**Computed band gap and surface energy for films that contain iodine**

For 8 films that contain iodine, the band gap and surface energy were calculated with LDA in GPAW and are given in the table.

```
crystal,crystal structure,film,band gap (eV),surface energy (J/m²)
Sn2AsI(11-20),R-3m,6.4 Å,0.00,0.51
ZnCdSb3I(010),Cc,5.0 Å,0.82,0.42
InAgAsI(11-20),R3m,8.6 Å,1.22,0.39
BiSeI(010),Pnma,8.4 Å,1.63,0.40
Hg2AsI(11-20),R3m,4.4 Å,2.00,0.16
CsICl2(11-20),R-3m,6.0 Å,2.17,0.13
Cs2ICl(10-10),R-3m,10.1 Å,3.09,0.30
K2ICl(11-20),R-3m,9.1 Å,3.64,0.27
```

- Among these crystals, the band gap is largest for K2ICl(11-20) (3.64 eV) and smallest for Sn2AsI(11-20) (0.00 eV).
- The band gap tends to fall as the surface energy rises across the table.
- The tendency does not hold for Cs2ICl(10-10) and Hg2AsI(11-20). Although Cs2ICl(10-10) has a higher surface energy, 0.30 J/m² against 0.16 J/m², its band gap of 3.09 eV is larger than the 2.00 eV of Hg2AsI(11-20).
- A similar exception appears for K2ICl(11-20) relative to CsICl2(11-20). Its surface energy is higher (0.27 J/m² against 0.13 J/m²), while its band gap is larger (3.64 eV against 2.17 eV).
- The 3 crystals that contain chlorine have a mean band gap of 2.97 eV. The others have a mean band gap of 1.13 eV.